## Table of density, band gap and volume per atom for crystals that contain potassium

The table below lists density, band gap and volume per atom for 11 crystals that contain potassium. All values were calculated at the r2SCAN level with VASP.

```json
[
  {"crystal": "KYBr2Cl2", "structure": "R3m", "density (g/cm³)": 3.25, "band gap (eV)": 4.55, "volume per atom (Å³)": 30.52},
  {"crystal": "KHf2BiO6", "structure": "Pmm2", "density (g/cm³)": 8.32, "band gap (eV)": 3.82, "volume per atom (Å³)": 13.99},
  {"crystal": "KNaTe", "structure": "Pnma", "density (g/cm³)": 3.10, "band gap (eV)": 2.66, "volume per atom (Å³)": 33.89},
  {"crystal": "KLaTi2O6", "structure": "Amm2", "density (g/cm³)": 5.13, "band gap (eV)": 2.26, "volume per atom (Å³)": 11.97},
  {"crystal": "K2SeBr6", "structure": "Fm-3m", "density (g/cm³)": 3.67, "band gap (eV)": 1.87, "volume per atom (Å³)": 32.02},
  {"crystal": "KNiPS4", "structure": "P4_2/mnm", "density (g/cm³)": 2.30, "band gap (eV)": 1.19, "volume per atom (Å³)": 26.51},
  {"crystal": "K3P", "structure": "P6_3/mmc", "density (g/cm³)": 1.76, "band gap (eV)": 0.61, "volume per atom (Å³)": 35.01},
  {"crystal": "KCdI3", "structure": "cubic perovskite", "density (g/cm³)": 4.21, "band gap (eV)": 0.17, "volume per atom (Å³)": 42.00},
  {"crystal": "KNbS3", "structure": "cubic perovskite", "density (g/cm³)": 3.31, "band gap (eV)": 0.00, "volume per atom (Å³)": 22.88},
  {"crystal": "K2AuPCl6", "structure": "Fm-3m", "density (g/cm³)": 3.36, "band gap (eV)": 0.00, "volume per atom (Å³)": 25.68},
  {"crystal": "KSnP", "structure": "P6_3/mmc", "density (g/cm³)": 3.31, "band gap (eV)": 0.00, "volume per atom (Å³)": 31.60}
]
```

No clear relation between the band gap and the volume per atom is apparent in this table. Averaged over the 4 crystals that contain phosphorus, the band gap is 0.45 eV, against 2.19 eV for the remaining crystals.